The density, formation energy and volume per atom shown in the table for 15 crystals that contain nitrogen are not measured but computed, using PET-MAD-S 1.6 as implemented in UPET. Mean atomic mass is included for comparison, but it comes from the formula and not from the calculations.

```
crystal      structure  density (g/cm³)  formation energy (eV/atom)  volume per atom (Å³)  mean atomic mass (u)
ScAl3N4             Cm             3.32                     -1.6413                11.369                  22.7
Sc3AlN           Pm-3m             3.42                     -1.2295                17.086                  35.2
CN                Pnnm             3.50                      0.3234                 6.176                  13.0
GaInC3N6           R3c             3.67                     -0.1073                12.524                  27.7
Al2Ga2As2PN         Pm             4.24                     -0.4242                19.005                  48.5
Al2InBN4          P3m1             4.64                     -0.7979                10.537                  29.5
AlGa2BN4            Cm             5.00                     -0.8409                 9.676                  29.2
InBPN              R3m             5.12                     -0.2794                13.832                  42.7
ScInN2             R3m             5.17                     -0.9864                15.083                  46.9
Ba2Zr2N3F3        P4mm             5.54                     -2.4818                16.680                  55.6
La4H3N3           P2/m             5.81                     -1.2161                17.162                  60.1
CdGeN2            P3m1             6.53                      0.1991                13.555                  53.3
ScGaInN3          C2/c             6.76                     -0.7275                11.123                  45.3
HfSn2N4             Pm             6.87                     -0.4409                16.300                  67.4
TcN          rock salt             9.49                      0.4189                 9.794                  55.5
```

TcN stands out with a density of 9.49 g/cm³, the highest in the table, while the density of ScAl3N4, at 3.32 g/cm³, is the lowest. The table suggests that the mean atomic mass follows the density in the same direction, so that a higher density generally goes along with a higher mean atomic mass. Compare InBPN with Al2Ga2As2PN: InBPN has the higher density, 5.12 g/cm³ against 4.24 g/cm³, while its mean atomic mass of 42.7 u is lower than the 48.5 u of Al2Ga2As2PN. Comparing Al2Ga2As2PN with InBPN, we find that Al2Ga2As2PN is less dense even though its atoms are heavier on average. Its atoms simply take up more room, at 19.005 Å³ against 13.832 Å³, and since density is the mean atomic mass over the volume per atom, this difference in volume outweighs the difference in mass. A close similarity in density does not guarantee one in mean atomic mass. ScGaInN3 (6.76 g/cm³) and HfSn2N4 (6.87 g/cm³) are a case in point, with a mean atomic mass of 45.3 u and 67.4 u. Among the crystals in the table, 5 contain aluminium. Their mean density is 4.12 g/cm³, whereas the mean for the others is 5.85 g/cm³.